**Palladium-doped crystals: calculated change in volume per atom and distance to the site's neighbours**

This table holds calculated values, not measured ones: the change in volume per atom and distance to the site's neighbours of 12 palladium-doped crystals, obtained with r2SCAN in VASP.

\begin{tabular}{lrrrr}
\hline
crystal & crystal structure & defect & change in volume (\%) & mean distance to neighbours (Å) \\
\hline
Pt & hcp & Pd-doped, cell of 36 atoms & -0.1 & 2.793 \\
RuGe & CsCl type & Pd-doped, cell of 32 atoms & 0.9 & 2.672 \\
CoSb3 & Im-3 & Pd-doped, cell of 32 atoms & 2.1 & 2.646 \\
Ti2GaCuO6 & R3 & Pd-doped, cell of 40 atoms & 1.3 & 2.196 \\
HfSn3O8 & Pmmm & Pd-doped, cell of 24 atoms & -1.5 & 2.021 \\
Al3Ag & Cmmm & Pd-doped, cell of 32 atoms & -1.0 & 2.797 \\
Hf3N4 & I-43d & Pd-doped, cell of 28 atoms & 0.5 & 2.387 \\
CoNiSi4 & Pmmn & Pd-doped, cell of 24 atoms & 3.0 & 2.439 \\
RuO2 & P4\_2/mnm & Pd-doped, cell of 24 atoms & 0.6 & 2.041 \\
ScAl & CsCl type & Pd-doped, cell of 32 atoms & 0.0 & 2.895 \\
Al2Pt & antifluorite & Pd-doped, cell of 24 atoms & 0.0 & 2.565 \\
IrSb3 & Im-3 & Pd-doped, cell of 32 atoms & 0.9 & 2.673 \\
\hline
\end{tabular}

Knowing the distance to the site's neighbours of a crystal in this table tells me little about its change in volume per atom. Pd-doped HfSn3O8 and Pd-doped RuO2 have nearly the same distance to the site's neighbours, 2.021 Å and 2.041 Å, but clearly different changes in volume per atom: -1.5 % and 0.6 %. If I take the 3 crystals that contain oxygen, their distances to the site's neighbours average 2.086 Å. For the rest of the table the average is 2.652 Å. I find the largest distance to the site's neighbours for Pd-doped ScAl, 2.895 Å, and the smallest for Pd-doped HfSn3O8, 2.021 Å.